### Calculated surface energy and mean nearest-neighbour distance for films that contain calcium

PET-OMAD-S calculations in UPET supply the surface energy and mean nearest-neighbour distance for the 12 films that contain calcium of this table.

```
crystal            crystal structure    film  surface energy (J/m²)  mean nearest-neighbour distance (Å)
CaFe2As2(101)                 I4/mmm  11.0 Å                  1.512                                2.389
Ca2PbO4(010)                    Pbam   9.9 Å                  1.069                                2.204
CaZn2As2(10-11)                P-3m1   6.4 Å                  0.836                                2.509
Ca3Hg2(100)                   P4/mbm  12.6 Å                  0.653                                3.134
CaWO4(101)                    I4_1/a   9.5 Å                  0.612                                1.880
Ca2ZrSnS6(010)                P2_1/c   7.0 Å                  0.594                                2.470
CaS(001)                   rock salt   8.5 Å                  0.475                                2.785
CaGaAgSb2(11-20)                P3m1   9.1 Å                  0.452                                2.764
Ca2SbCl(11-20)                  P3m1   4.6 Å                  0.427                                2.777
K5Ca2Bi3(100)                 I4/mmm   8.5 Å                  0.322                                3.395
CaMgC4(010)                       Cm   3.7 Å                  0.291                                1.605
Ca2Si2As3Br3(010)                 Cm   4.1 Å                  0.285                                2.435
```

Across these crystals, the mean nearest-neighbour distance gives no clear guide to the surface energy. Of the crystals listed, K5Ca2Bi3(100) has the largest mean nearest-neighbour distance, at 3.395 Å, and CaMgC4(010) the smallest, at 1.605 Å.